For 12 films that contain germanium, the work function and mean nearest-neighbour distance were calculated in GPAW 26.7.0 at the PBEsol level and are listed in the table.

```
crystal          crystal structure                   film  work function (eV)  mean nearest-neighbour distance (Å)
Re2SiGe(100)                  P2_1                  9.6 Å                 4.5                               2.4631
NiRuSiGe(001)                 P2_1                  4.7 Å                 4.9                               2.3073
W5Si5Ge3C2(100)                  –  8 Å, C at the surface                 4.8                               2.3800
Pt2SiGe(110)                  P4mm                  7.3 Å                 5.0                               2.4665
CaMn2Ge2(100)               I4/mmm                  5.9 Å                 3.8                               2.5170
SrGe2(11-20)             CdI2 type                  4.1 Å                 3.7                               2.7296
CoPtSiGe(110)                 P4mm                  4.6 Å                 5.0                               2.3298
YCo2Ge2(100)                I4/mmm                  7.8 Å                 4.3                               2.4132
ScNbSiGe(010)               Pmc2_1                 15.5 Å                 4.2                               2.5624
ZrAgGe(001)                 I4/mmm                 14.3 Å                 3.6                               2.7316
Si3GeC2(010)                    Cc                 10.1 Å                 4.8                               1.9513
Ru2SiGe(110)                P4/mmm                  8.3 Å                 4.9                               2.5009
```

Of all entries, ZrAgGe(001) reaches the largest mean nearest-neighbour distance with 2.7316 Å, while Si3GeC2(010) stays at 1.9513 Å, the smallest value listed. Crystals with a larger mean nearest-neighbour distance mostly have a smaller work function. Compare Pt2SiGe(110) and Si3GeC2(010): the mean nearest-neighbour distance of Pt2SiGe(110) is larger (2.4665 Å against 1.9513 Å), while its work function of 5.0 eV is larger than the 4.8 eV of Si3GeC2(010). CaMn2Ge2(100) and Ru2SiGe(110) are almost equal in mean nearest-neighbour distance, 2.5170 Å and 2.5009 Å, while the work function is 3.8 eV for CaMn2Ge2(100) and 4.9 eV for Ru2SiGe(110).